The volume per atom and density of states near the Fermi level shown here for 9 crystals of space group P6/mmm come from LDA calculations run in VASP 6.6.1. No calculation is needed for the mean atomic mass, since the formula fixes it.

| crystal | volume per atom (Å³) | DOS within 0.2 eV of the Fermi level (states/eV per atom) | mean atomic mass (u) |
|---|---|---|---|
| LaPt5 | 18.0 | 0.70 | 186 |
| BaSn5 | 30.2 | 0.48 | 122 |
| HfSi2 | 15.7 | 0.54 | 78 |
| LaCu5 | 14.7 | 0.65 | 76 |
| TaC2 | 8.8 | 0.45 | 68 |
| SrCu5 | 14.8 | 0.49 | 68 |
| TiCu2 | 12.4 | 0.70 | 58 |
| HfBe5 | 9.7 | 0.23 | 37 |
| ScBe5 | 9.9 | 0.28 | 15 |

In most cases, the crystals with a larger volume per atom also show a higher mean atomic mass. ScBe5 and TaC2 go against the trend. With 9.9 Å³ against 8.8 Å³, ScBe5 has the larger volume per atom, yet its mean atomic mass of 15 u is lower than the 68 u of TaC2. The largest volume per atom in the table belongs to BaSn5, at 30.2 Å³, and the smallest volume per atom belongs to TaC2, at 8.8 Å³.

LDA usually gives volumes slightly smaller than measured, so the densities come out slightly too high.